We calculated densities of states near the Fermi level for 13 crystals that contain sulfur. The runs used LDA in GPAW 26.7.0. Results are in the table. Before these calculations, the structures were relaxed with r2SCAN+D3(BJ). Unlike the other columns, mean atomic mass is not a calculated value. It is set by the formula.

```
crystal,structure,mean atomic mass (u),DOS within 0.2 eV of the Fermi level (states/eV per atom)
Hf2TeSeS2,Cm,104.61,0.095
PdPtTe2S2,Pm,103.47,0.203
TaMoTe2S2,P-6m2,99.37,0.584
TaPtS4,P2/m,84.05,0.533
TaS2,CdI2 type,81.69,0.525
HfS2,P6_3/mmc,80.87,0.147
ReMoSeS3,Pm,76.22,0.514
TaSn2SeS5,P3m1,73.07,0.256
Zr2TiSe5S,Cm,73.03,0.127
TaWMoS6,P3m1,72.57,0.268
ReMoS4,Cm,68.40,0.483
Ge3Se4S2,P-3m1,66.43,0.229
NbSbS4,Cm,57.15,0.241
```

In this table the density of states near the Fermi level and the mean atomic mass show no clear relation. The density of states near the Fermi level ranges from 0.095 states/eV per atom for Hf2TeSeS2 to 0.584 states/eV per atom for TaMoTe2S2.